The table below lists the calculated Young's modulus, bulk modulus and Debye temperature of 9 crystals of space group Pmm2. All values were obtained with Stillinger-Weber in LAMMPS 22 Jul 2025.

```
crystal      Young's modulus (GPa)  bulk modulus (GPa)  elastic Debye temperature (K)
Hg4Te3Se                     40.69                  44                            143
ZnHgTeSe                     54.86                  56                            188
Cd4Te3Se                     56.58                  45                            202
CdHgSeS                      72.60                  58                            229
Zn4Te3Se                     68.01                  64                            239
Zn4Te3S                      74.19                  73                            256
Zn4TeSe3                     83.96                  73                            282
Zn3CdTeSe2S                  88.85                  72                            292
Zn2Cd2SeS3                   85.89                  70                            307
```

Crystals with a higher Young's modulus tend to have a higher Debye temperature as well. Compare CdHgSeS with Zn4Te3Se. The Young's modulus is higher for CdHgSeS (72.60 GPa against 68.01 GPa), but the Debye temperature of CdHgSeS is lower (229 K against 239 K). In the series Zn4Te3Se 239 K, Cd4Te3Se 202 K, Hg4Te3Se 143 K, where one element is replaced by the next one down its group, the Debye temperature falls at each step.